A table of crystals that contain phosphorus with their estimated Vickers hardness, longitudinal speed of sound and Debye temperature

Let us work through a set of 9 crystals that contain phosphorus. Their estimated Vickers hardness, longitudinal speed of sound and Debye temperature were calculated with SevenNet 0.13.0 at the SevenNet-0 level and are listed below.

| crystal | estimated Vickers hardness (GPa) | longitudinal speed of sound (km/s) | elastic Debye temperature (K) |
|---|---|---|---|
| GaB3P4 (P-43m) | 6 | 6.87 | 487 |
| Al3As2P (Imm2) | 6 | 6.33 | 400 |
| Al2Ga2SbP3 (Pm) | 4 | 5.44 | 330 |
| AlGa3InP5 (Imm2) | 4 | 5.38 | 329 |
| Al2In3P5 (Imm2) | 5 | 5.25 | 323 |
| GaIn6P7 (R3m) | 4 | 4.62 | 286 |
| In3As2P (Imm2) | 3 | 3.76 | 213 |
| In3Sb2P (Imm2) | 2 | 3.29 | 162 |
| In4Sb2AsP (Pc) | 2 | 3.23 | 160 |

Here the order by Debye temperature and the order by longitudinal speed of sound are identical, row for row. Splitting the table helps here. The 6 crystals that contain indium average 4.25 km/s in longitudinal speed of sound, while the rest average 6.21 km/s. If we sort by longitudinal speed of sound, GaB3P4 comes out on top with 6.87 km/s and In4Sb2AsP ends up last with 3.23 km/s.